Calculated elastic constant C11, density and transverse speed of sound of crystals of space group Pa-3

None of the numbers below were measured. The elastic constant C11, density and transverse speed of sound of these 10 crystals of space group Pa-3 were calculated with PBE in GPAW.

```
crystal,C11 (GPa),density (g/cm³),transverse speed of sound (km/s)
RuS2,402.4,6.088,4.5
SnO2,311.2,7.294,3.7
RuSe2,309.6,7.982,3.4
AlAs,119.6,3.908,3.3
RuTe2,248.6,8.835,3.0
ZnS2,100.9,3.998,2.9
PtAs2,286.8,10.287,2.8
GaAs,109.9,5.440,2.7
PdAs2,218.8,7.579,2.6
InAs,81.5,5.875,2.1
```

Of all the crystals here, RuS2 has the highest elastic constant C11 (402.4 GPa) and InAs the lowest (81.5 GPa). Here elastic constant C11 and transverse speed of sound go hand in hand. Where the elastic constant C11 is higher, the transverse speed of sound is usually higher too.

Not every crystal fits. PtAs2 has an elastic constant C11 of 286.8 GPa and AlAs one of 119.6 GPa, so the elastic constant C11 of PtAs2 is higher. Yet the transverse speed of sound of PtAs2 is lower: 2.8 km/s against 3.3 km/s. PdAs2 and ZnS2 break the pattern too: PdAs2 has the higher elastic constant C11 (218.8 GPa against 100.9 GPa), yet its transverse speed of sound is lower than that of ZnS2 (2.6 km/s against 2.9 km/s). Split the table in two. The 3 crystals that contain ruthenium average 320.2 GPa in elastic constant C11, the others 175.5 GPa. Down the group, the elastic constant C11 drops steadily: AlAs 119.6 GPa, GaAs 109.9 GPa, InAs 81.5 GPa.

Expect slightly low densities here, since PBE usually gives volumes a little larger than measured.